Formation energy, lattice parameter b and volume per atom calculated for crystals of space group Pm

Using GPAW, we computed the formation energy, lattice parameter b and volume per atom of 12 crystals of space group Pm at the PBEsol level. The results are listed in the table.

```
crystal      formation energy (eV/atom)  b (Å)  volume per atom (Å³)
NiPtIr2Si4                       -0.701  3.473                 13.87
PdPtSiGe                         -0.589  3.571                 15.41
HfTi2MoSi8                       -0.538  3.581                 14.44
Pt8Si5Ge3                        -0.636  3.625                 15.42
TiPt7Si5Ge3                      -0.616  3.637                 15.48
PdPt3SiGe3                       -0.564  3.643                 15.80
ScVAlAs                          -0.425  3.725                 16.32
Hf3TiAlSi3                       -0.749  3.725                 16.77
Zr3TiSi4                         -0.962  3.737                 16.64
HfTaSiGe                         -0.518  3.790                 16.43
RbNaH2O2                         -1.290  4.025                 15.78
ZnSnSe2                          -0.417  4.117                 25.65
```

No systematic correlation between the formation energy and the volume per atom is apparent in these data. Although the formation energy is almost identical for ScVAlAs (-0.425 eV/atom) and ZnSnSe2 (-0.417 eV/atom), the volume per atom differs markedly, at 16.32 Å³ and 25.65 Å³, respectively. The formation energy ranges from -1.290 eV/atom for RbNaH2O2 to -0.417 eV/atom for ZnSnSe2.